Computed substitution energy, maximum gap near the Fermi level, distance to the site's neighbours and change in volume per atom of iodine-doped crystals that contain sulfur

This table gives calculated values of the substitution energy, maximum gap near the Fermi level, distance to the site's neighbours and change in volume per atom for 6 iodine-doped crystals that contain sulfur. All values come from PBE calculations run in the unnamed code.

| crystal | crystal structure | defect | substitution energy (eV) | max. gap near the Fermi level (eV) | mean distance to neighbours (Å) | change in volume (%) |
|---|---|---|---|---|---|---|
| Zn4Cd2Te3S3 | Cm | I-doped, cell of 36 atoms | 0.6 | 0.465 | 2.9110 | 1.4 |
| Sb4Te4SeS | P1 | I-doped, cell of 30 atoms | 0.1 | 0.526 | 3.2905 | 2.5 |
| CdS | P6_3mc | I-doped, cell of 48 atoms | 1.0 | 0.823 | 3.0270 | 2.5 |
| HgS | P3_221 | I-doped, cell of 24 atoms | 0.8 | 0.979 | 2.8823 | 2.9 |
| Al2S3 | Cc | I-doped, cell of 30 atoms | 2.4 | 1.893 | 2.7559 | 4.2 |
| Mg4ZnHgSe2S4 | Cm | I-doped, cell of 24 atoms | 1.8 | 1.137 | 2.9365 | 5.3 |

Of all crystals in the table, I-doped Al2S3 has the highest substitution energy (2.4 eV), and I-doped Sb4Te4SeS has the lowest substitution energy (0.1 eV). The maximum gap near the Fermi level and the substitution energy tend to move together in this table, although not every pair of crystals follows the pattern. Not every pair fits. Take I-doped Sb4Te4SeS (maximum gap near the Fermi level 0.526 eV, substitution energy 0.1 eV) and I-doped Zn4Cd2Te3S3 (maximum gap near the Fermi level 0.465 eV, substitution energy 0.6 eV): I-doped Sb4Te4SeS has the larger maximum gap near the Fermi level, yet its substitution energy is lower. The defects are neutral, and their energies are given for atoms exchanged with the pure elements.